Here we look at 13 crystals that contain tungsten. Their density, mean nearest-neighbour distance and formation energy were calculated with r2SCAN, using VASP 6.6.1, and are collected in the table.

| crystal | density (g/cm³) | mean nearest-neighbour distance (Å) | formation energy (eV/atom) |
|---|---|---|---|
| W3MoO12 (P4mm) | 6.205 | 1.819 | -2.25 |
| Hf2WGeO8 (P2) | 7.449 | 1.951 | -2.80 |
| Ca3WO6 (R-3) | 4.745 | 2.046 | -3.09 |
| NbWCN (Pmma) | 11.943 | 2.163 | -0.53 |
| Nb2W3C2N3 (P-6m2) | 12.522 | 2.183 | -0.56 |
| NbW2Mo3C6 (P3m1) | 10.720 | 2.195 | -0.22 |
| CoWSi (half-Heusler) | 10.695 | 2.390 | -0.02 |
| W2MoSe9 (P-3m1) | 5.463 | 2.446 | 0.18 |
| ZrTi2WSi4 (Pmmm) | 6.552 | 2.586 | -0.32 |
| NbW3Si8 (P2/m) | 8.786 | 2.620 | -0.34 |
| TaAlW5Mo (R3m) | 15.862 | 2.716 | 0.01 |
| Nb2W3Mo3 (R-3m) | 13.094 | 2.763 | -0.07 |
| Ta3AgPtW3 (Pmmm) | 17.408 | 2.775 | 0.07 |

As a rule, the formation energy and the mean nearest-neighbour distance rise together here, although the rule need not hold for every pair. A case that runs against it is W2MoSe9, whose formation energy of 0.18 eV/atom exceeds the -0.07 eV/atom of Nb2W3Mo3, while its mean nearest-neighbour distance of 2.446 Å is smaller than the value for Nb2W3Mo3, 2.763 Å.

Looking down the formation energy column, the largest value belongs to W2MoSe9 (0.18 eV/atom) and the smallest to Ca3WO6 (-3.09 eV/atom). If we separate the 3 crystals that contain oxygen from the rest, the mean formation energy is -2.71 eV/atom for the first group and -0.18 eV/atom for the second.